**Results for crystals that contain silicon: band gap and effective hole mass**

Using SIESTA at the WC level, I obtained the band gap and effective hole mass of 6 crystals that contain silicon, as listed below. I took the crystal structures from earlier relaxations with PBE.

```
crystal           band gap (eV)  hole mass (mₑ)
Si4PbC5 (R3m)               0.3            0.62
SiGe (R3m)                  0.5            0.15
TiSi4C5 (R3m)               0.9            0.79
Si3Ge3N8 (R-3m)             1.4            0.63
Si2GeN4 (P2_1/m)            3.4            1.08
Hf2SiGeO8 (I-4)             4.2            1.47
```

In most cases, the crystal with the larger band gap also has the larger effective hole mass. One counterexample is SiGe compared with Si4PbC5. Its band gap is larger (0.5 eV versus 0.3 eV), while its effective hole mass is smaller (0.15 mₑ versus 0.62 mₑ). The band gap ranges from 0.3 eV for Si4PbC5 up to 4.2 eV for Hf2SiGeO8.